Computed work function, surface energy and density of states near the Fermi level for films with (001) faces

The work function, surface energy and density of states near the Fermi level of 10 films with (001) faces are listed in the table below. All values were calculated with PBEsol in Quantum ESPRESSO 7.5.

| crystal | crystal structure | film | work function (eV) | surface energy (J/m²) | DOS within 0.2 eV of the Fermi level (states/eV per atom) |
|---|---|---|---|---|---|
| Na2CdFeAs2(001) | P-4m2 | 21.6 Å | 2.3 | 0.227 | 0.709 |
| NiSi(001) | P2_13 | 11.2 Å | 4.8 | 1.056 | 0.344 |
| Nb3CN2(001) | Immm | 9.4 Å | 3.5 | 2.102 | 0.470 |
| TiGe2(001) | Fddd | 6.6 Å | 4.1 | 1.786 | 1.040 |
| WGe2(001) | I4/mmm | 16.4 Å | 4.6 | 1.831 | 0.633 |
| HfC(001) | rock salt | 16.1 Å | 4.2 | 1.956 | 0.129 |
| ScGe(001) | Cmcm | 5.6 Å | 3.7 | 1.474 | 1.046 |
| NiPdGe(001) | P4/nmm | 18.6 Å | 4.4 | 1.295 | 0.173 |
| TaSb2(001) | C2/m | 21.4 Å | 4.8 | 1.821 | 0.313 |
| ScN(001) | rock salt | 17.9 Å | 3.6 | 1.357 | 0.020 |

A clear correlation between surface energy and density of states near the Fermi level is not found in the present data. The surface energy is highest for Nb3CN2(001) (2.102 J/m²) and lowest for Na2CdFeAs2(001) (0.227 J/m²).